MACE-MPA-0 calculations with MACE 0.3.16 were performed for 14 crystals that contain cobalt, and the resulting Young's modulus, maximum zone-centre phonon frequency without LO shift, bulk modulus and minimum optical phonon frequency are given in the table.

| crystal | Young's modulus (GPa) | max. phonon at Γ, no LO shift (cm⁻¹) | bulk modulus (GPa) | min. optical phonon at Γ (cm⁻¹) |
|---|---|---|---|---|
| Y2MnCoO6 (P-6m2) | 136 | 732 | 144.70 | 60 |
| Ti2TaAl3Co6 (Pmm2) | 177 | 419 | 175.99 | 74 |
| Co2Pt5IrSi8 (Cm) | 217 | 409 | 197.88 | 52 |
| Ti3Co2NiSi3 (Amm2) | 215 | 407 | 184.15 | 118 |
| Al8CoCu2Pt (C222) | 124 | 331 | 131.12 | 71 |
| FeCoSi4 (R-3m) | 113 | 315 | 162.90 | 92 |
| ZrHfCoP (P2_1/m) | 172 | 297 | 140.82 | 87 |
| Fe3CoNi8 (P2/m) | 261 | 264 | 205.82 | 114 |
| Mn2CoNi (P4/mmm) | 212 | 264 | 161.29 | 177 |
| Ta2Co11NiMo2 (Amm2) | 275 | 257 | 231.03 | 87 |
| Co6Ir (C2/m) | 289 | 221 | 214.79 | 102 |
| Co2Rh (Immm) | 267 | 212 | 207.88 | 145 |
| FeCo6Pt (P4/mmm) | 235 | 212 | 188.78 | 108 |
| Hf4CoCu (C2/m) | 137 | 152 | 118.46 | −40 |

A broad positive correlation between bulk modulus and Young's modulus is observed, with a higher bulk modulus mostly going together with a higher Young's modulus. One counterexample is found in FeCoSi4, whose bulk modulus is higher than that of ZrHfCoP (162.90 GPa against 140.82 GPa) while its Young's modulus is lower (113 GPa against 172 GPa).

The upper end of the Young's modulus range is occupied by Co6Ir (289 GPa) and the lower end by FeCoSi4 (113 GPa). A mean Young's modulus of 241 GPa is found for the 4 crystals that contain nickel, and of 187 GPa for the others. In the table, imaginary phonon frequencies are reported as negative values. Their presence shows that the structure is not stable in the given form.